Calculated density, formation energy and mean nearest-neighbour distance for crystals of space group P3m1

For 11 crystals of space group P3m1, the density, formation energy and mean nearest-neighbour distance were obtained from MACE-MPA-0 calculations carried out in MACE, and the results are compiled below. Unlike the other quantities, the mean atomic mass is fixed by the chemical formula and requires no calculation.

| crystal | mean atomic mass (u) | density (g/cm³) | formation energy (eV/atom) | mean nearest-neighbour distance (Å) |
|---|---|---|---|---|
| Al4GaBN6 | 22.7 | 3.74 | -1.0683 | 1.821 |
| Al5BP6 | 27.6 | 2.37 | -0.4358 | 2.284 |
| Si7GeSnC7 | 29.5 | 4.01 | 0.0506 | 1.947 |
| Y3ScO6 | 40.8 | 5.11 | -3.6037 | 2.235 |
| Sc2GaInN4 | 41.3 | 4.84 | -0.9211 | 2.061 |
| Ga3InN4 | 47.5 | 6.23 | -0.3423 | 1.981 |
| Nb3VC2 | 58.9 | 7.35 | -0.5003 | 2.150 |
| Ti2TaWN4 | 64.6 | 10.68 | -1.0882 | 2.155 |
| Mn2HgS3 | 67.8 | 4.68 | -0.3964 | 2.471 |
| HfMoN | 96.1 | 11.92 | -0.7716 | 2.170 |
| HgPbSe2 | 141.4 | 6.51 | -0.2953 | 2.806 |

In most cases, the density is higher where the mean atomic mass is higher. This tendency is not followed by Mn2HgS3 and Ga3InN4. Although the mean atomic mass of Mn2HgS3 is higher (67.8 u against 47.5 u), its density of 4.68 g/cm³ is lower than the 6.23 g/cm³ of Ga3InN4. More room per atom (24.0 Å³ against 12.7 Å³) explains why Mn2HgS3 is less dense than Ga3InN4, in spite of the heavier atoms of Mn2HgS3. HgPbSe2 and Ti2TaWN4 do not follow the tendency either. With 141.4 u against 64.6 u, the mean atomic mass of HgPbSe2 is higher, but its density is lower (6.51 g/cm³ against 10.68 g/cm³). Although the atoms of HgPbSe2 are heavier than those of Ti2TaWN4, a lower density is obtained for HgPbSe2, because they take up more room (36.1 Å³ against 10.0 Å³ per atom).